**Computed mean nearest-neighbour distance and electron affinity across films with (11-20) faces**

The table lists the mean nearest-neighbour distance and electron affinity of 8 films with (11-20) faces, calculated with vdW-DF-cx in SIESTA.

| crystal | crystal structure | film | mean nearest-neighbour distance (Å) | electron affinity (eV) |
|---|---|---|---|---|
| InGaZnO4(11-20) | R3m | 6.6 Å | 1.96 | 4.8 |
| GaInTe2(11-20) | R-3m | 4.3 Å | 2.90 | 4.7 |
| InCuO2(11-20) | R3m | 3.5 Å | 1.96 | 4.5 |
| Al2CuAgO4(11-20) | P-6m2 | 7.3 Å | 1.88 | 3.7 |
| LiAgCl2(11-20) | R3m | 6.0 Å | 2.41 | 3.5 |
| SrCd2SbP(11-20) | P3m1 | 9.0 Å | 2.77 | 3.4 |
| LiCl(11-20) | wurtzite | 11.8 Å | 2.37 | 1.6 |
| KCaCO3F(11-20) | P-6m2 | 7.7 Å | 1.78 | 1.4 |

In this table, the mean nearest-neighbour distance and the electron affinity show no clear relation. At 4.8 eV, the electron affinity of InGaZnO4(11-20) is the largest in the set, and at 1.4 eV, that of KCaCO3F(11-20) is the smallest.